Mean nearest-neighbour distance and density were calculated for 6 crystals of space group P-62m that contain nitrogen with PBEsol in VASP and are collected below. Mean atomic mass is not a calculated result. It follows from the formula.

```
crystal     mean nearest-neighbour distance (Å)  density (g/cm³)  mean atomic mass (u)
Ta4Ru2C3N3                                 2.19           13.201                  83.7
Lu3Te3N                                    2.51            8.489                 131.7
NbN                                        2.07            7.904                  53.5
Nb2VN3                                     2.14            7.778                  46.5
Nb2RuN3                                    2.18            8.752                  54.8
TaNb5N6                                    2.19            9.677                  60.8
```

Of all entries, Lu3Te3N has the largest mean nearest-neighbour distance and NbN the smallest (2.51 Å and 2.07 Å). Crystals with a higher mean atomic mass mostly have a larger mean nearest-neighbour distance as well. Counterexample: mean atomic mass of NbN is higher than that of Nb2VN3 (53.5 u, 46.5 u), yet the mean nearest-neighbour distance of NbN is smaller (2.07 Å, 2.14 Å).